Using PBE in Quantum ESPRESSO 7.5, the net spin moments per atom were calculated for 12 crystals of three elements, and these values make up the table below. The mean atomic mass is included for comparison, and it is obtained from the chemical formula rather than from the calculations.

| crystal | structure | mean atomic mass (u) | net moment per atom (μB) |
|---|---|---|---|
| Mn5CdSe6 | C2/m | 71.74 | 1.93 |
| VMnBi2 | P-3m1 | 130.96 | 1.39 |
| Mn2HN | R-3m | 31.22 | 0.96 |
| CoNi2Cu2 | R3m | 60.68 | 0.54 |
| HfV3O8 | Immm | 38.28 | 0.25 |
| NbMnSi | P-62m | 58.64 | 0.25 |
| YTiO3 | R-3c | 36.95 | 0.20 |
| CuSO4 | I-4 | 26.60 | 0.17 |
| LaFeS3 | R3m | 58.19 | 0.00 |
| RbFeTe2 | C2/c | 99.13 | 0.00 |
| Mn3IrP | P-4m2 | 77.60 | 0.00 |
| CsMnI3 | P6_3/mmc | 113.71 | 0.00 |

For these crystals, the mean atomic mass and the net spin moment per atom vary without any clear connection to each other.